Listed here are volume per atom and formation energy for 12 crystals of space group Cmmm. The values were obtained from calculations with PBEsol in VASP.

```
crystal,volume per atom (Å³),formation energy (eV/atom)
Al4CuAg,17.337,0.0790
TiAlW4,15.540,-0.0108
Fe2CoNi9,10.545,-0.0388
MgIn3,23.949,-0.0585
YNiPb3,25.194,-0.1435
Al4CuIr,16.491,-0.3392
NiRu3Si8,14.347,-0.3704
CaCuPt4,17.104,-0.4532
Lu2CoRu5B4,12.323,-0.4739
HfTiTe4,29.140,-0.6098
NaLiTa2Se6,22.768,-0.6829
WMoS2O2,14.078,-1.1390
```

In these data, the volume per atom gives no clear indication of the formation energy. A mean formation energy of −0.0903 eV/atom is found for the 3 crystals that contain aluminium. For the others, the mean is −0.4411 eV/atom. The highest formation energy in the table is found for Al4CuAg (0.0790 eV/atom), the lowest for WMoS2O2 (−1.1390 eV/atom).